# Calculated density, formation energy and mean nearest-neighbour distance of crystals that contain silicon

Using PBE in VASP, density, formation energy and mean nearest-neighbour distance were calculated for 16 crystals that contain silicon, and the table gives the results.

| crystal | density (g/cm³) | formation energy (eV/atom) | mean nearest-neighbour distance (Å) |
|---|---|---|---|
| Al2SiO5 (Cmcm) | 3.543 | -2.8419 | 1.793 |
| Hf2SiSnO8 (Pmm2) | 3.313 | -2.6631 | 1.806 |
| ZrHf2SiO8 (I-4m2) | 6.824 | -3.1761 | 1.853 |
| WSi2PbO8 (Pmmm) | 7.284 | -1.6368 | 1.892 |
| SiSn3O8 (R-3) | 6.789 | -1.7009 | 1.922 |
| Hf2MoSiN4 (P4mm) | 10.160 | -0.8577 | 2.100 |
| Si7GeSn2C2 (Cm) | 3.800 | 0.4339 | 2.145 |
| MgAg2SiS4 (Pmn2_1) | 3.731 | -0.6543 | 2.282 |
| Ni2PtSi6 (P-3m1) | 6.123 | -0.3528 | 2.363 |
| Si10GePb (Cm) | 3.514 | 0.1231 | 2.383 |
| SrZrNi4Si4 (P4mm) | 5.758 | -0.6559 | 2.435 |
| ZrSiGe2 (R3m) | 4.352 | 0.2475 | 2.486 |
| Ti2CrSi6 (C222) | 4.352 | -0.4605 | 2.505 |
| InPt5Si (P4/mmm) | 16.294 | -0.5294 | 2.570 |
| ZrHfSi4 (Pmma) | 6.372 | -0.6140 | 2.578 |
| HfVSiGe (Pmm2) | 8.543 | -0.2510 | 2.581 |

The formation energy and the mean nearest-neighbour distance tend to rise together: a crystal whose formation energy is higher usually has a larger mean nearest-neighbour distance. Compare Si7GeSn2C2 with ZrHfSi4: Si7GeSn2C2 has the higher formation energy, 0.4339 eV/atom against -0.6140 eV/atom, and still its mean nearest-neighbour distance (2.145 Å) is smaller than that of ZrHfSi4 (2.578 Å).

Likewise, Si10GePb has a higher formation energy than InPt5Si (0.1231 eV/atom vs. -0.5294 eV/atom), and still the mean nearest-neighbour distance of Si10GePb, 2.383 Å, is smaller than that of InPt5Si, 2.570 Å. Of the crystals in the table, HfVSiGe has the largest mean nearest-neighbour distance, 2.581 Å, and Al2SiO5 the smallest mean nearest-neighbour distance, 1.793 Å.